We start with 13 point defects in crystals that contain sulfur. Their density of states near the Fermi level and maximum atomic spin moment were calculated with LDA in SIESTA 5.4.2, and the table shows the results. Before these calculations, the structures had been relaxed with another method, PBE+D3(BJ).

```
crystal   crystal structure                                                              defect  DOS within 0.4 eV of the Fermi level (states/eV per atom)  max. spin moment of an atom (μB)
VWMo2S8                Imm2                           S vacancy (site 2 of 4), cell of 23 atoms                                                        0.3                             0.001
TaWS4                 P-6m2                                           V-doped, cell of 24 atoms                                                        0.3                             0.001
VW2MoS8                Pmm2                                          Al-doped, cell of 24 atoms                                                        0.4                             0.001
VWS4                  P-6m2                                          Bi-doped, cell of 24 atoms                                                        0.4                             0.001
VMoS4                 P-6m2                                          Te-doped, cell of 24 atoms                                                        0.4                             0.381
VMoSe2S2               P3m1                   S-on-Se antisite (next to 3 Mo), cell of 24 atoms                                                        0.4                             0.082
VWSe2S2                P3m1                                          Nb-doped, cell of 24 atoms                                                        0.5                             0.530
VWTe2S2               P-6m2                                          Se-doped, cell of 24 atoms                                                        0.5                             0.369
NbVSnS6                  Cm                  S vacancy (next to 2 Sn and 1 V), cell of 26 atoms                                                        0.5                             0.002
VSnS4                  P2/m                                          Sb-doped, cell of 24 atoms                                                        0.5                             0.666
TaVS4                 P-6m2                                          Sb-doped, cell of 24 atoms                                                        0.6                             0.495
VSbS4                 P-6m2                                          Pb-doped, cell of 24 atoms                                                        0.6                             0.267
ZrVS4                 P-6m2  As-doped, +1% biaxial strain in the (0001) plane, cell of 24 atoms                                                        0.6                             0.419
```

The maximum atomic spin moment follows the density of states near the Fermi level fairly well here. In most pairs of crystals, the one with the higher density of states near the Fermi level also has the larger maximum atomic spin moment. Look at the S vacancy in NbVSnS6 and Te-doped VMoS4 to see that the rule is not strict: the S vacancy in NbVSnS6 has a higher density of states near the Fermi level (0.5 states/eV per atom against 0.4 states/eV per atom), but a smaller maximum atomic spin moment (0.002 μB against 0.381 μB). Another exception is found with Pb-doped VSbS4 and Nb-doped VWSe2S2. Pb-doped VSbS4 has the higher density of states near the Fermi level of the two (0.6 states/eV per atom against 0.5 states/eV per atom), yet its maximum atomic spin moment is smaller than that of Nb-doped VWSe2S2 (0.267 μB against 0.530 μB).